Calculated density and mean nearest-neighbour distance of crystals of space group Amm2

Here we consider 9 crystals of space group Amm2 and report their density and mean nearest-neighbour distance, which were calculated at the PET-OMAD-S level with UPET.

| crystal | density (g/cm³) | mean nearest-neighbour distance (Å) |
|---|---|---|
| CsBC7 | 2.9 | 1.64 |
| In3BP3N | 5.1 | 2.09 |
| CoWSi | 12.5 | 2.40 |
| Cs2SnPbBr5Cl | 4.4 | 3.04 |
| Al3InSb4 | 4.7 | 2.68 |
| TiNb5AlRu7 | 9.9 | 2.63 |
| Ga5In3As8 | 5.4 | 2.49 |
| AlGa3Sb4 | 5.2 | 2.65 |
| AlB3Sb4 | 5.5 | 2.32 |

In terms of density, the table spans from CsBC7, at 2.9 g/cm³, up to CoWSi, at 12.5 g/cm³. The density does not follow the mean nearest-neighbour distance in any recognizable way across these crystals. A similar mean nearest-neighbour distance does not guarantee a similar density. For Al3InSb4 and TiNb5AlRu7, the mean nearest-neighbour distances are 2.68 Å and 2.63 Å, while the densities are 4.7 g/cm³ and 9.9 g/cm³.